Here 9 crystals of two elements are listed with mean nearest-neighbour distance and formation energy. These values were calculated in UPET with PET-OMat-S. The mean atomic mass is taken from the formula, not from the calculations.

| crystal | structure | mean atomic mass (u) | mean nearest-neighbour distance (Å) | formation energy (eV/atom) |
|---|---|---|---|---|
| In3Bi | Fm-3m | 138.4 | 3.362 | 0.0277 |
| AgTe | NiAs type | 117.7 | 2.958 | -0.0195 |
| Rh7W | Fm-3m | 113.0 | 2.720 | -0.1045 |
| NiSb | rock salt | 90.2 | 2.629 | 0.0122 |
| ScCr2 | P6_3/mmc | 49.6 | 2.626 | 0.1394 |
| NbAl2 | P6_222 | 49.0 | 2.732 | -0.1513 |
| Ge3P4 | P6_3/m | 48.8 | 2.372 | 0.2331 |
| Ga2S3 | Cc | 47.1 | 2.269 | -0.6684 |
| Al2Fe | I4/mmm | 36.6 | 2.484 | -0.3612 |

- The mean nearest-neighbour distance is largest for In3Bi (3.362 Å). It is smallest for Ga2S3 (2.269 Å).
- In most pairs of crystals, the one with the larger mean nearest-neighbour distance also has the higher mean atomic mass.
- Compare NbAl2 with NiSb. The mean nearest-neighbour distance of NbAl2 is larger: 2.732 Å against 2.629 Å. The mean atomic mass of NbAl2 is lower: 49.0 u against 90.2 u.